### Calculated volume per atom, density of states near the Fermi level and density for crystals of space group R3m

So what we're looking at is volume per atom, density of states near the Fermi level and density for 10 crystals of space group R3m, all calculated with LDA in SIESTA.

```
crystal,volume per atom (Å³),DOS within 0.2 eV of the Fermi level (states/eV per atom),density (g/cm³)
GeSnSb2,31.34,0.4,5.760
Zn2SbBr,27.36,0.1,5.043
ZnFeTe2,25.70,1.4,6.081
Si5Sn3,24.82,0.0,4.152
ZnSnAs2,24.82,0.1,5.585
Si3Ge3Sn2,24.28,0.1,4.613
LiAu2Sn2Pb,23.22,0.5,10.076
In4GeC2,19.63,0.3,6.718
NbMoS4,17.28,0.4,5.079
B2AsN,9.55,0.0,4.805
```

If you try to match volume per atom against density of states near the Fermi level, nothing systematic comes out here. The 5 crystals that contain tin have a mean volume per atom of 25.70 Å³, and the rest have one of 19.90 Å³. Among these crystals, GeSnSb2 has the largest volume per atom, 31.34 Å³, while B2AsN has the smallest, 9.55 Å³.